None of the values below were measured. The substitution energy and change in volume per atom of these 8 cadmium-doped crystals were calculated with PBEsol in GPAW.

```
crystal    crystal structure                      defect  substitution energy (eV)  change in volume (%)
LaPtSb          half-Heusler  Cd-doped, cell of 24 atoms                     1.829                   0.3
Cu2ZnSnS4                I-4  Cd-doped, cell of 32 atoms                     0.483                   1.6
Li2Si                   R-3m  Cd-doped, cell of 24 atoms                     0.252                   0.0
LiYCu4                 F-43m  Cd-doped, cell of 24 atoms                     0.176                   3.0
Ga3AlAs4                  Cm  Cd-doped, cell of 32 atoms                     1.296                   1.0
AlN              zinc blende  Cd-doped, cell of 54 atoms                     5.769                   1.5
Al2InAsP2               Imm2  Cd-doped, cell of 30 atoms                     0.854                  −0.4
AlGaIn2S6                 R3  Cd-doped, cell of 30 atoms                     1.317                  −0.1
```

Looking at substitution energy alone, Cd-doped AlN leads with 5.769 eV, and Cd-doped LiYCu4 trails with 0.176 eV. Knowing the change in volume per atom of a crystal here says little about its substitution energy. Split the table in two. The 4 crystals that contain aluminium average 2.309 eV in substitution energy, the remainder 0.685 eV. Only neutral defects are considered, and the energies count atoms as exchanged with the pure elements.